### Electron affinity, minimum direct gap and ionisation energy for single layers

GPAW calculations with HSE06@PBE give the electron affinity, minimum direct gap and ionisation energy listed here for 9 single layers. All geometries come from an earlier relaxation with r2SCAN+rVV10.

\begin{tabular}{lrrr}
\hline
crystal & electron affinity (eV) & minimum direct gap (eV) & ionisation energy (eV) \\
\hline
Ge2Sb2S5 & 4.709 & 1.0 & 5.7 \\
GeSnBi4Te8 & 4.065 & 1.4 & 5.1 \\
GeBiSbTe4 & 3.960 & 1.3 & 5.2 \\
PbBr2 & 3.949 & 4.0 & 7.6 \\
GeSnSeS & 3.607 & 1.8 & 5.0 \\
WS2 & 3.540 & 2.4 & 5.9 \\
SnSe & 3.139 & 1.7 & 4.7 \\
TlI & 2.230 & 3.4 & 5.6 \\
BN & 0.982 & 6.2 & 6.6 \\
\hline
\end{tabular}

Where the minimum direct gap is larger, the electron affinity is usually smaller. The trend fails for PbBr2 against SnSe. Minimum direct gap: 4.0 eV and 1.7 eV. Electron affinity: 3.949 eV and 3.139 eV. So PbBr2 has the larger minimum direct gap, yet its electron affinity is larger. Of all crystals here, Ge2Sb2S5 has the largest electron affinity and BN the smallest. Averaged over the 4 crystals that contain germanium, the electron affinity is 4.085 eV. The remaining crystals average 2.768 eV.